The table below lists the density of states near the Fermi level and maximum atomic spin moment of 14 crystals that contain lanthanum, all calculated with LDA in VASP. Keep in mind that the geometries come from a PBEsol relaxation carried out beforehand. Keep in mind that these calculations say nothing about whether every one of these crystals can actually be made. Some are known only from calculations.

| crystal | structure | DOS within 0.2 eV of the Fermi level (states/eV per atom) | max. spin moment of an atom (μB) |
|---|---|---|---|
| La2FeO4 | I4/mmm | 0.33 | 2.391 |
| La2CrO4 | I4/mmm | 0.34 | 2.033 |
| La2AlRuO6 | I4/m | 0.47 | 0.687 |
| La3Mn3Al2C2 | P-4m2 | 0.85 | 3.016 |
| LaRu2BiO6 | R32 | 0.72 | 0.585 |
| LaCeMg2 | Heusler | 3.56 | 0.738 |
| LaFe2BiO6 | R32 | 0.68 | 2.414 |
| LaMnSi2 | Cmcm | 0.57 | 1.683 |
| LaMnGa2 | P4/mmm | 1.00 | 2.936 |
| LaMnAs | P4/nmm | 0.83 | 1.131 |
| LaCrGe3 | P6_3/mmc | 0.40 | 1.312 |
| LaLuFe2O6 | R32 | 0.65 | 2.219 |
| LaTiPb4 | P6/mmm | 0.97 | 1.099 |
| LaMnRuSi2 | I-4m2 | 0.72 | 2.271 |

Knowing the maximum atomic spin moment of a crystal here tells us little about its density of states near the Fermi level. Of the crystals in the table, LaCeMg2 has the highest density of states near the Fermi level, 3.56 states/eV per atom, and La2FeO4 has the lowest, 0.33 states/eV per atom.